### Lattice parameter c and minimum direct gap in crystals of space group Cc

For 6 crystals of space group Cc, we calculated the lattice parameter c and minimum direct gap with PBE+D3(BJ), using CP2K 2026.2. The results are collected in the table that follows. Only the mean atomic mass does not come from the calculations, since it is determined by the formula.

| crystal | c (Å) | minimum direct gap (eV) | mean atomic mass (u) |
|---|---|---|---|
| SrSeS | 8.5811 | 0.86 | 66.2 |
| In2S3 | 7.3878 | 1.45 | 65.2 |
| Ga2S3 | 7.0309 | 1.68 | 47.1 |
| Al2S3 | 6.9547 | 2.90 | 30.0 |
| Ga2Se3 | 6.6781 | 1.00 | 75.3 |
| AlAgSeS | 6.6543 | 1.58 | 61.5 |

The minimum direct gap ranges from 0.86 eV for SrSeS up to 2.90 eV for Al2S3. As a rule of thumb, the minimum direct gap runs against the mean atomic mass here. A crystal whose mean atomic mass is higher mostly has a minimum direct gap that is smaller. The tendency does not hold everywhere. Compared with SrSeS, Ga2Se3 has a higher mean atomic mass (75.3 u against 66.2 u) but a larger minimum direct gap (1.00 eV against 0.86 eV). Along Al2S3 2.90 eV, Ga2S3 1.68 eV, In2S3 1.45 eV, which differ only in one element taken from successive rows of the same group, the minimum direct gap decreases throughout. On average, the minimum direct gap is 1.15 eV for the 3 crystals that contain selenium and 2.01 eV for the remaining ones.